# Computed maximum atomic spin moment, basal-plane Drude plasma energy, basal-plane product of resistivity and mean free path and degree of spin polarisation near the Fermi level for a set of crystals that contain ruthenium

Each row gives the calculated maximum atomic spin moment, basal-plane Drude plasma energy, basal-plane product of resistivity and mean free path and degree of spin polarisation near the Fermi level for one of 12 crystals that contain ruthenium. The calculations used PBE, run in VASP.

```
crystal   structure  max. spin moment of an atom (μB)  basal-plane Drude plasma energy (eV)  basal-plane product of resistivity and mean free path (×10⁻¹⁶ Ω m²)  degree of spin polarisation (%)
CoNiRu         P3m1                             1.543                                   6.8                                                                 4.58                             19.0
CoRuSiGe       P4mm                             0.745                                   4.8                                                                12.99                             19.5
Co3Ru         P-6m2                             1.715                                   6.1                                                                 5.55                             34.1
Co2NiRu       P-6m2                             1.429                                   6.0                                                                 5.08                             46.1
NiRu           P3m1                             0.246                                   5.9                                                                 5.39                              7.5
TiCoRuW        P4mm                             0.836                                   4.9                                                                 9.01                             11.5
TiNbCoRu       P4mm                             1.283                                   4.5                                                                11.34                             21.8
CoRu           P3m1                             1.471                                   6.3                                                                 5.60                              7.8
TiCoCuRu       P4mm                             1.097                                   3.7                                                                10.31                             54.4
Co2AgRu        P3m1                             1.738                                   5.9                                                                 6.58                              9.2
Co2CuRu       P-6m2                             1.266                                   5.7                                                                 6.44                             24.9
Co3NiRu        I4mm                             1.790                                   4.7                                                                 5.99                             24.6
```

- At the two ends of the range in basal-plane product of resistivity and mean free path stand CoRuSiGe, with 12.99 ×10⁻¹⁶ Ω m², and CoNiRu, with 4.58 ×10⁻¹⁶ Ω m².
- Crystals with a larger basal-plane product of resistivity and mean free path tend to have a lower basal-plane Drude plasma energy.
- Compare CoRuSiGe and TiCoCuRu. The basal-plane product of resistivity and mean free path is larger for CoRuSiGe (12.99 ×10⁻¹⁶ Ω m²) than for TiCoCuRu (10.31 ×10⁻¹⁶ Ω m²), while the basal-plane Drude plasma energy is higher for CoRuSiGe (4.8 eV) than for TiCoCuRu (3.7 eV).
- Crystals that contain titanium, 3 in number, show a mean basal-plane product of resistivity and mean free path of 10.22 ×10⁻¹⁶ Ω m², while the others show 6.47 ×10⁻¹⁶ Ω m².